**Density and mean nearest-neighbour distance of crystals of space group R-3m**

Below are the density and mean nearest-neighbour distance of 11 crystals of space group R-3m. They come from PBE calculations in Quantum ESPRESSO. The mean atomic mass follows directly from the composition. It is not computed.

| crystal | density (g/cm³) | mean atomic mass (u) | mean nearest-neighbour distance (Å) |
|---|---|---|---|
| LiCuH2 | 3.33 | 18.13 | 1.63 |
| Al3Ni | 3.98 | 34.91 | 2.56 |
| Sc5In2N7 | 5.50 | 39.46 | 2.27 |
| NbAlC2 | 5.66 | 35.98 | 2.19 |
| ZrTi6N7 | 5.68 | 34.03 | 2.14 |
| NbAl | 5.73 | 59.94 | 2.89 |
| Zr5C2N3 | 6.93 | 52.22 | 2.31 |
| MgCd4O5 | 7.16 | 55.39 | 2.32 |
| Nb2V2WC5 | 8.64 | 53.16 | 2.15 |
| FeCo2Ni | 8.69 | 58.10 | 2.50 |
| PtRh | 16.68 | 149.00 | 2.75 |

The mean atomic mass largely follows the mean nearest-neighbour distance. Crystals with a larger mean nearest-neighbour distance mostly show a higher mean atomic mass. Al3Ni and Nb2V2WC5 go against this trend. The mean nearest-neighbour distance of Al3Ni is larger (2.56 Å against 2.15 Å). Yet its mean atomic mass is lower: 34.91 u against 53.16 u. The mean nearest-neighbour distance ranges from 1.63 Å for LiCuH2 to 2.89 Å for NbAl.